Mean nearest-neighbour distance, basal-plane Drude plasma energy and lattice parameter c for a set of crystals of space group I4/m

The table lists mean nearest-neighbour distance, basal-plane Drude plasma energy and lattice parameter c for 6 crystals of space group I4/m. All values were calculated with PBEsol in the unnamed plane-wave code.

| crystal | mean nearest-neighbour distance (Å) | basal-plane Drude plasma energy (eV) | c (Å) |
|---|---|---|---|
| Al4Cu | 2.726 | 9.416 | 3.937 |
| Al4Ag | 2.815 | 9.027 | 4.047 |
| Pt4Mo | 2.730 | 4.042 | 3.885 |
| Cu4Mo | 2.488 | 3.036 | 3.842 |
| Al4Co | 2.641 | 4.377 | 3.771 |
| Ni4Mo | 2.501 | 2.968 | 3.512 |

Where the basal-plane Drude plasma energy is higher, the lattice parameter c is usually larger as well. Compare Al4Cu (basal-plane Drude plasma energy 9.416 eV, lattice parameter c 3.937 Å) with Al4Ag (basal-plane Drude plasma energy 9.027 eV, lattice parameter c 4.047 Å). Al4Cu has the higher basal-plane Drude plasma energy, yet the smaller lattice parameter c.